The mean nearest-neighbour distance, minimum direct gap and formation energy of crystals that contain bismuth

Using WC in SIESTA, we obtain the mean nearest-neighbour distance, minimum direct gap and formation energy of 6 crystals that contain bismuth. The table below lists the results.

| crystal | structure | mean nearest-neighbour distance (Å) | minimum direct gap (eV) | formation energy (eV/atom) |
|---|---|---|---|---|
| RbBiTe2 | P6_3/mmc | 3.275 | 1.3 | −0.6574 |
| K4ZnBi2 | C222_1 | 3.158 | 0.4 | −0.3717 |
| ZrCoBi | half-Heusler | 2.663 | 1.6 | −0.3968 |
| BiF3 | Fm-3m | 2.474 | 4.1 | −2.3349 |
| NaSn2BiO6 | P4/mmm | 2.193 | 2.1 | −1.4432 |
| ScBiO3 | R-3c | 2.135 | 2.0 | −2.4491 |

The formation energy ranges from −2.4491 eV/atom for ScBiO3 to −0.3717 eV/atom for K4ZnBi2. The table shows a general tendency for the formation energy to decrease as the minimum direct gap increases, although not in every case. An exception is ZrCoBi: its minimum direct gap of 1.6 eV is larger than that of RbBiTe2 (1.3 eV), while its formation energy of −0.3968 eV/atom is higher than that of RbBiTe2 (−0.6574 eV/atom).